The following table summarizes the maximum atomic spin moment, change in volume per atom and distance to the site's neighbours calculated for 10 point defects in crystals that contain cadmium, where every calculation used PBE in VASP.

```
crystal     crystal structure                                                               defect  max. spin moment of an atom (μB)  change in volume (%)  mean distance to neighbours (Å)
Cs2CdPbCl6             P4/mmm                                           Se-doped, cell of 40 atoms                             0.503                   1.0                           2.7908
ZnCdTe2                  P3m1                                           Mn-doped, cell of 36 atoms                             4.220                   0.3                           2.7526
Zn2Cd2HgS5                R3m                                                             6.67% Bi                             0.274                   3.3                           2.7034
Ti2CdNiO6                  R3                                           Bi-doped, cell of 40 atoms                             1.466                   1.9                           2.3516
LiCdPO4                    C2  Ag-doped, +1.6% biaxial strain in the (110) plane, cell of 35 atoms                             0.378                  -0.2                           2.2618
In2CdO4                spinel                                           Au-doped, cell of 28 atoms                             0.458                   0.3                           2.2550
MgCdSn2O6                  R3                                           Cu-doped, cell of 40 atoms                             0.618                   0.2                           2.1843
ZnCdO2                   P3m1                                           Cu-doped, cell of 32 atoms                             0.575                  -0.1                           2.0462
Mg2ZnCdO4                  Pm                                           Cu-doped, cell of 32 atoms                             0.583                  -0.3                           2.0057
MnCdO2                   R-3m                                           Al-doped, cell of 28 atoms                             4.420                  -0.8                           2.0001
```

Of all entries, Se-doped Cs2CdPbCl6 shows the largest distance to the site's neighbours, 2.7908 Å, and Al-doped MnCdO2 the smallest, 2.0001 Å. In general, a larger change in volume per atom goes along with a larger distance to the site's neighbours in this set. This trend does not hold for every pair, however. Of Zn2Cd2HgS5 with 6.67% Bi and Se-doped Cs2CdPbCl6, Zn2Cd2HgS5 with 6.67% Bi has the larger change in volume per atom (3.3 % against 1.0 %), yet its distance to the site's neighbours (2.7034 Å) is smaller than that of Se-doped Cs2CdPbCl6 (2.7908 Å).